**Minimum direct gap and formation energy of crystals of space group R3 that contain selenium from calculation**

We calculated the minimum direct gap and formation energy of 6 crystals of space group R3 that contain selenium with PBEsol in CP2K, and the table collects the results. Unlike the other columns, the mean atomic mass comes directly from the formula, not from the calculations.

| crystal | mean atomic mass (u) | minimum direct gap (eV) | formation energy (eV/atom) |
|---|---|---|---|
| Sc2AlGaSe6 | 66.04 | 1.2 | -1.1401 |
| ScAl2InSe6 | 68.76 | 1.2 | -0.8969 |
| ScAl2GaSe6 | 64.25 | 0.8 | -0.8724 |
| Li2TaNbSe6 | 76.16 | 0.6 | -0.7350 |
| ZnCdSi2Se6 | 70.78 | 0.5 | -0.3469 |
| Ge7Te6Se | 96.64 | 0.3 | -0.2059 |

Comparing any two crystals, the one with the higher formation energy usually has the smaller minimum direct gap.